The table below lists the lattice parameter a and electron mean free path at 300 K of 10 crystals of space group P3m1 that contain gold, all calculated with r2SCAN in the unnamed code.

```
crystal   a (Å)  electron mean free path at 300 K (nm)
AgAu       2.88                                     32
InAg2Au    3.03                                     17
InAgAu2    3.10                                      9
NiAuPdSn   4.02                                      9
NiAuSnSb   4.14                                     10
InNiAuSn   4.15                                     11
InAuPdSn   4.20                                      8
In2Ni2Au   4.30                                     11
In2Cu2Au   4.40                                     15
In2AuPd2   4.49                                     10
```

For the electron mean free path at 300 K, the extremes are AgAu (32 nm) and InAuPdSn (8 nm), the former being the longest and the latter the shortest. Across the table, the lattice parameter a does not follow the electron mean free path at 300 K in any clear way. The mean electron mean free path at 300 K is 19 nm among the 3 crystals that contain silver and 11 nm among those that do not.